**Crystals of space group I4_1/a: calculated effective electron mass, volume per atom and minimum direct gap**

The effective electron mass, volume per atom and minimum direct gap of 13 crystals of space group I4_1/a were calculated with r2SCAN, using VASP, and are collected in the table.

| crystal | electron mass (mₑ) | volume per atom (Å³) | minimum direct gap (eV) |
|---|---|---|---|
| Au2PbO4 | 1.09 | 14.37 | 1.091 |
| CaSeO4 | 0.55 | 12.45 | 4.357 |
| CaMoO4 | 2.72 | 13.02 | 3.803 |
| SrWO4 | 3.01 | 14.75 | 4.846 |
| SrAu2O4 | 2.14 | 14.11 | 1.908 |
| ScTaO4 | 1.66 | 10.95 | 4.582 |
| WPbO4 | 1.02 | 15.10 | 3.685 |
| SrMoS4 | 0.91 | 26.29 | 1.089 |
| BaMoSe4 | 1.03 | 32.48 | 0.876 |
| CaTeO4 | 0.46 | 13.20 | 2.932 |
| AgTcO4 | 1.15 | 13.45 | 1.872 |
| CaSO4 | 1.23 | 11.38 | 6.918 |
| KTcS4 | 1.16 | 28.90 | 0.820 |

In most cases, the volume per atom is smaller where the minimum direct gap is larger. SrWO4 and CaTeO4 run counter to this trend. The minimum direct gap is 4.846 eV for SrWO4 and 2.932 eV for CaTeO4, whereas the volume per atom is 14.75 Å³ and 13.20 Å³, so that the volume per atom of SrWO4 is larger despite its larger minimum direct gap.